## Density of states near the Fermi level and work function computed for films with (110) faces

The unnamed code was used to calculate the density of states near the Fermi level and work function of 9 films with (110) faces with HSE06, and the results were entered in the table. Before these calculations, all structures had been relaxed using PBEsol.

| crystal | crystal structure | film | DOS within 0.2 eV of the Fermi level (states/eV per atom) | work function (eV) |
|---|---|---|---|---|
| FeSi(110) | – | 14 Å, Fe at the surface | 0.2 | 4.968 |
| V3PtRu2(110) | – | 13 Å, Pt at the surface | 0.6 | 4.819 |
| VRu(110) | – | 13 Å, Ru at the surface | 0.9 | 4.641 |
| AlPd(110) | – | 10 Å, Al at the surface | 0.4 | 4.582 |
| TiTaAl2Ag4(110) | – | 8 Å, Ta at the surface | 0.5 | 4.474 |
| Nb2Au3(110) | I4/mmm | 8.1 Å | 0.7 | 4.398 |
| In2Te(110) | C2/m | 12.4 Å | 0.3 | 4.234 |
| In3Ag5Au(110) | – | 12 Å, In at the surface | 0.3 | 3.916 |
| Ti8V4C3O3(110) | – | 7 Å, V at the surface | 0.3 | 3.035 |

Of the crystals listed, VRu(110) had the highest density of states near the Fermi level, 0.9 states/eV per atom, and FeSi(110) had the lowest density of states near the Fermi level, 0.2 states/eV per atom. Between the work function and the density of states near the Fermi level, the table revealed no consistent tendency. The work function was almost equal for VRu(110) (4.641 eV) and AlPd(110) (4.582 eV), whereas the density of states near the Fermi level was distinctly different (0.9 states/eV per atom and 0.4 states/eV per atom).